**Nitrogen vacancies compared by outward shift of the neighbours and maximum gap near the Fermi level**

For 19 nitrogen vacancies, the outward shift of the neighbours and maximum gap near the Fermi level below were computed with r2SCAN using VASP.

```
crystal    crystal structure                                                    defect  mean outward shift of neighbours (Å)  max. gap near the Fermi level (eV)
AlN              zinc blende                               N vacancy, cell of 53 atoms                                  0.00                                2.92
BN                         –                        N vacancy, sheet, cell of 31 atoms                                 -0.10                                2.92
AlIn2N3                   Cm                 N vacancy (site 2 of 6), cell of 35 atoms                                  0.04                                1.67
Al2InN3                 P3m1                 N vacancy (site 1 of 6), cell of 35 atoms                                  0.02                                1.62
GaInN2                  P3m1       N vacancy (next to 1 Ga and 3 In), cell of 35 atoms                                 -0.08                                1.48
ScAl2InN4               P3m1       N vacancy (next to 3 Al and 1 Sc), cell of 31 atoms                                  0.02                                1.22
Ga5InN6                 P3m1                 N vacancy (site 1 of 6), cell of 35 atoms                                 -0.07                                1.19
Sc2AlInN4               Pmm2                 N vacancy (site 1 of 4), cell of 31 atoms                                  0.02                                1.18
Si2GeN4                   Pm                 N vacancy (site 6 of 8), cell of 27 atoms                                 -0.11                                1.10
Ge2SiN4                I-42d                               N vacancy, cell of 27 atoms                                 -0.07                                0.97
Y3Sc2AlN6               P3m1                 N vacancy (site 1 of 6), cell of 35 atoms                                  0.14                                0.81
Y2Sc3N5                 C2/m        N vacancy (next to 2 Sc and 4 Y), cell of 29 atoms                                  0.07                                0.70
YSc2InN4              I4/mmm  N vacancy (next to 1 In, 4 Sc and 1 Y), cell of 31 atoms                                  0.05                                0.52
YSc4GaN6                P2/m                 N vacancy (site 4 of 4), cell of 23 atoms                                  0.07                                0.52
YSc5N6                  P2/m                 N vacancy (site 1 of 4), cell of 23 atoms                                  0.07                                0.49
Y2ScAlN4                 R3m                 N vacancy (next to 6 Y), cell of 31 atoms                                  0.05                                0.48
Sc3InN4                 Pmmm                 N vacancy (site 1 of 3), cell of 31 atoms                                  0.08                                0.38
Sc7AlN8                 P2/m                 N vacancy (site 1 of 4), cell of 31 atoms                                  0.06                                0.35
Al3AsPN                 Imm2                               N vacancy, cell of 29 atoms                                  0.18                                0.30
```

- The 10 crystals that contain scandium have a mean maximum gap near the Fermi level of 0.67 eV, the others one of 1.57 eV.
- In most pairs of crystals, the one with the larger maximum gap near the Fermi level has the smaller outward shift of the neighbours.
- The trend fails for the N vacancy in AlIn2N3 against the N vacancy in Si2GeN4. With the larger maximum gap near the Fermi level (1.67 eV against 1.10 eV), the N vacancy in AlIn2N3 has the larger outward shift of the neighbours (0.04 Å against -0.11 Å).